### Calculation of band gaps for crystals of space group I-4m2 that contain arsenic

Below, 8 crystals of space group I-4m2 that contain arsenic are listed together with their band gaps, which were obtained from SCAN calculations in VASP. Relaxation of the crystal structures was carried out earlier with r2SCAN. The values of mean atomic mass were obtained from the formula, not from the calculations.

| crystal | band gap (eV) | mean atomic mass (u) |
|---|---|---|
| In3SbAs2 | 0.00 | 102.7 |
| In3As2P | 0.20 | 87.5 |
| Ga3In2SbAs4 | 0.00 | 86.0 |
| AlSb2As2N | 0.00 | 72.4 |
| AlIn2As2N | 0.00 | 70.1 |
| Al2CuAsSe2 | 1.11 | 58.4 |
| AlGa2As2N | 0.25 | 55.0 |
| Al5As3P2 | 1.73 | 42.2 |

Crystals with a larger band gap tend to have a lower mean atomic mass. An exception is found in In3As2P and AlIn2As2N: the band gap of In3As2P is larger (0.20 eV against 0.00 eV), yet its mean atomic mass is higher (87.5 u against 70.1 u). Among the crystals, 4 contain indium. Their mean band gap is 0.05 eV, against 0.77 eV for the remainder.